Calculated distance to the site's neighbours and change in volume per atom for point defects in crystals that contain sodium

The distance to the site's neighbours and change in volume per atom of 16 point defects in crystals that contain sodium were calculated with PET-OMat-S+D3(BJ), using UPET, and are collected in the table.

```
crystal	crystal structure	defect	mean distance to neighbours (Å)	change in volume (%)
NaBiF4	R-3m	Cd-doped, cell of 24 atoms	2.401	-5.8
Na2BrF	P4/mmm	O-doped, cell of 32 atoms	2.361	-4.2
RbNaHI	P4mm	25% Te	3.137	-1.3
NaLaO2	R-3m	Li-doped, cell of 28 atoms	2.525	-1.0
Na3Bi	Fm-3m	Sb-doped, cell of 32 atoms	3.212	-0.8
NaYZnN2	I4mm	Al-doped, cell of 25 atoms	1.762	0.1
NaMgSb	P4/nmm	Sc-doped, cell of 24 atoms	3.233	0.9
Na3Sb	P6_3/mmc	Bi-doped, cell of 24 atoms	3.283	1.0
NaBiCl2F2	P4mm	Br-doped, cell of 24 atoms	3.147	1.3
Na3CaYSe4	P-43m	La-doped, cell of 36 atoms	2.912	1.5
Na2HCl	R-3m	Te-doped, −0.8% biaxial strain in the (0001) plane, cell of 28 atoms	2.904	1.8
NaBr	rock salt	Hg-doped, cell of 32 atoms	3.102	2.5
NaYCo4O8	F-43m	Pt-doped, cell of 28 atoms	2.046	2.9
Na3Li2ReO6	C2	Pb-doped, cell of 36 atoms	2.437	4.1
Na14Mn2O9	P-3	As-doped, cell of 25 atoms	2.771	7.9
Na3AlP2	Ibam	25% Te	2.823	9.7
```

Bi-doped Na3Sb has the largest distance to the site's neighbours in the table (3.283 Å), and Al-doped NaYZnN2 the smallest distance to the site's neighbours (1.762 Å). In this set, change in volume per atom and distance to the site's neighbours do not appear to be related in any clear way. Averaged over the 3 crystals that contain yttrium, the distance to the site's neighbours is 2.240 Å. For the remaining crystals, the mean is 2.872 Å.